### Calculated values of change in volume per atom and distance to the site's neighbours for point defects in crystals that contain carbon

The table below lists the change in volume per atom and distance to the site's neighbours of 10 point defects in crystals that contain carbon, as they were calculated with r2SCAN+rVV10 in VASP 6.6.1.

| crystal | crystal structure | defect | change in volume (%) | mean distance to neighbours (Å) |
|---|---|---|---|---|
| C | R-3m | 6.25% N | −2.3 | 1.4123 |
| Ta4NbC5 | R-3m | 25% W | −1.4 | 2.1995 |
| Ti2Ta3C5 | C2/m | 16.7% Nb | 0.1 | 2.2246 |
| Sc3PbC | P4/mmm | 25% N, −1.5% biaxial strain in the (001) plane | −0.6 | 2.2452 |
| Hf6C5N | C2/m | 16.7% Zr | 0.8 | 2.3259 |
| Zr2CN | P4/mmm | 16.7% Hf | −0.9 | 2.3262 |
| Si3C | P-4m2 | As-doped, +1.2% biaxial strain in the (001) plane, cell of 32 atoms | −0.2 | 2.3304 |
| Nb3VC2N2 | P3m1 | 12.5% Cl | 2.4 | 2.3456 |
| TaWCN | Pmm2 | 25% Si | 6.1 | 2.3474 |
| Hf2SnC | P6_3/mmc | 25% Y | 6.2 | 2.4510 |

Where the distance to the site's neighbours was larger, the change in volume per atom was mostly larger too. One exception was Zr2CN with 16.7% Hf: its distance to the site's neighbours was larger than that of Ti2Ta3C5 with 16.7% Nb (2.3262 Å against 2.2246 Å), yet its change in volume per atom, −0.9 %, was smaller than the 0.1 % of Ti2Ta3C5 with 16.7% Nb. Similarly, As-doped Si3C showed a larger distance to the site's neighbours than Hf6C5N with 16.7% Zr (2.3304 Å and 2.3259 Å, respectively) and nevertheless a change in volume per atom that was smaller (−0.2 % and 0.8 %).